The table below collects the density, elastic constant C44, shear modulus and elastic constant C33 of 13 crystals of four elements, all of them calculated with PET-OMat-S in UPET 0.3.1.

```
crystal              density (g/cm³)  C44 (GPa)  shear modulus (GPa)  C33 (GPa)
Al4In2AsP5 (P3m1)               3.41         34                   39        146
KHfAsCl2 (P-6m2)                3.94         14                    8         59
Li2Zn2AsP (R3m)                 4.12         48                   50        133
Ca2SnPI3 (P4/mmm)               4.19         10                   17         70
Zn3Cd3TeS5 (P3m1)               4.64         15                   19        105
GaIn5As3P3 (P3m1)               4.91         25                   29        113
GaB3SbAs3 (R3m)                 5.34         60                   68        193
NbAlNiCu (P4mm)                 7.39        114                   67        200
SrTiBePb2 (P4/nmm)              7.46         26                   22         87
LaTiBi2O6 (R3)                  7.67         25                   26         91
Mn3Ga2Co6Sb (P-3m1)             8.80         80                   92        351
ZrTiWN3 (P3m1)                  9.50        173                  105        361
Al6PtRh4Ir (P4/mmm)             9.66        103                   61        202
```

- The shear modulus broadly follows the elastic constant C33, so that crystals whose elastic constant C33 is higher tend to have a shear modulus that is higher too.
- Compare Al6PtRh4Ir and GaB3SbAs3. Although the elastic constant C33 of Al6PtRh4Ir is higher (202 GPa against 193 GPa), its shear modulus (61 GPa) is lower than the 68 GPa of GaB3SbAs3.
- Among these crystals the elastic constant C33 is highest for ZrTiWN3, at 361 GPa, and lowest for KHfAsCl2, at 59 GPa.